# Crystals that contain gallium and their computed minimum direct gaps

The values of minimum direct gaps below were calculated, not measured. They cover 19 crystals that contain gallium and were obtained with WC in Quantum ESPRESSO. The crystal structures were relaxed beforehand with PBEsol. The mean atomic mass comes directly from the formula, not from the calculations.

| crystal | mean atomic mass (u) | minimum direct gap (eV) |
|---|---|---|
| GaInAsP (Cm) | 72.61 | 0.3 |
| Y2ScGaN4 (P-42m) | 43.56 | 0.5 |
| Ga3InN4 (P-4m2) | 47.50 | 0.8 |
| GaBSbP (P3m1) | 58.32 | 0.8 |
| Ga3As2P (Imm2) | 65.00 | 0.8 |
| LaSc5GaN7 (Cm) | 37.96 | 0.8 |
| YSc5GaN7 (Cm) | 34.39 | 0.9 |
| Al4Ga2As5P (Cm) | 54.41 | 1.0 |
| Sc5GaN6 (P-3m1) | 31.55 | 1.2 |
| YSc3Ga3N7 (R3m) | 37.93 | 1.3 |
| YGaN2 (R-3m) | 46.66 | 1.9 |
| KGaSnO4 (P6_3) | 41.65 | 2.4 |
| ScGaN2 (R-3m) | 35.67 | 2.8 |
| MgZnGa4O8 (F-43m) | 35.47 | 2.9 |
| ScGa2InO6 (R3) | 39.52 | 2.9 |
| GaAl3N4 (I-42m) | 25.84 | 3.3 |
| KGaGeO4 (P6_3) | 35.06 | 3.3 |
| Zn2Al3GaO8 (R-3m) | 29.24 | 3.5 |
| KGaSiO4 (P6_3) | 28.70 | 4.1 |

Sorting by the minimum direct gap roughly sorts the crystals by the mean atomic mass in reverse. The tendency does not hold for ScGa2InO6 and YSc5GaN7. ScGa2InO6 has a larger minimum direct gap (2.9 eV vs. 0.9 eV). Its mean atomic mass is nonetheless higher (39.52 u vs. 34.39 u). A further exception is YGaN2 compared with LaSc5GaN7. The minimum direct gap of YGaN2 is larger: 1.9 eV versus 0.8 eV. Its mean atomic mass is still higher: 46.66 u versus 37.96 u.